# Survey of crystals of space group P31m that contain carbon: bulk modulus and lattice parameter a

Each of the 7 crystals of space group P31m that contain carbon in the table has its bulk modulus and lattice parameter a from a calculation with PBEsol, run in the unnamed plane-wave code.

```json
[
  {"crystal": "Ta5NbC3", "bulk modulus (GPa)": 266.8, "a (Å)": 5.3653},
  {"crystal": "Si3Ge2PbC6", "bulk modulus (GPa)": 185.7, "a (Å)": 5.5825},
  {"crystal": "SiSn5C6", "bulk modulus (GPa)": 148.0, "a (Å)": 6.0121},
  {"crystal": "Hf5NbC3", "bulk modulus (GPa)": 149.7, "a (Å)": 5.5728},
  {"crystal": "Si3GePb2C6", "bulk modulus (GPa)": 166.0, "a (Å)": 5.7180},
  {"crystal": "NbV5C3", "bulk modulus (GPa)": 230.8, "a (Å)": 5.0352},
  {"crystal": "Si2SnC", "bulk modulus (GPa)": 110.7, "a (Å)": 6.2549}
]
```

In general, the bulk modulus is lower where the lattice parameter a is larger, though not in every case. The tendency does not hold for Ta5NbC3 and NbV5C3. The lattice parameter a of Ta5NbC3 is larger (5.3653 Å against 5.0352 Å), but its bulk modulus is higher (266.8 GPa against 230.8 GPa). Among the 3 crystals that contain niobium, the mean lattice parameter a is 5.3244 Å. The other crystals give a mean of 5.8919 Å. Of all entries, Si2SnC shows the largest lattice parameter a and NbV5C3 the smallest lattice parameter a.